For 12 films that contain phosphorus, the minimum direct gap, ionisation energy and electron affinity were calculated with HSEsol using VASP 6.6.1 and are given below. The geometries were taken from an earlier relaxation with PBEsol.

```
crystal,crystal structure,film,minimum direct gap (eV),ionisation energy (eV),electron affinity (eV)
AlGaPN(11-20),P3m1,3.5 Å,3.404,6.3,2.975
Al4SbAs2P(11-20),R3m,4.1 Å,2.602,6.1,3.570
AlIn2AsP2(11-20),P3m1,4.1 Å,2.685,6.0,3.468
AlIn2P2N(11-20),P3m1,7.7 Å,1.617,5.8,4.235
Ga3SbAsP(11-20),P3m1,4.1 Å,2.308,5.7,3.572
InP(110),zinc blende,10.4 Å,1.846,5.6,4.053
Ga2AsP(11-20),R3m,7.8 Å,2.279,5.6,3.907
Al2SbP(11-20),P3m1,6.1 Å,1.448,5.5,4.463
In3As2P(110),C222_1,11.4 Å,1.577,5.4,3.848
As3P(10-11),R-3m,5.4 Å,0.503,4.4,3.914
NaZnP(100),P4/nmm,10.0 Å,1.288,4.2,2.954
Ca2ZrGeB2P2(100),–,"8 Å, Zr at the surface",0.480,3.5,3.047
```

AlGaPN(11-20) shows the largest minimum direct gap in the table, 3.404 eV, while Ca2ZrGeB2P2(100) shows the smallest, 0.480 eV. The ionisation energy and the minimum direct gap tend to rise together: a higher ionisation energy usually comes with a larger minimum direct gap. The tendency fails for AlIn2P2N(11-20) and Ga2AsP(11-20). Although AlIn2P2N(11-20) has the higher ionisation energy, 5.8 eV against 5.6 eV, its minimum direct gap of 1.617 eV is smaller than the 2.279 eV of Ga2AsP(11-20). Averaged over the 3 crystals that contain gallium, the minimum direct gap is 2.664 eV, compared with 1.561 eV for the rest.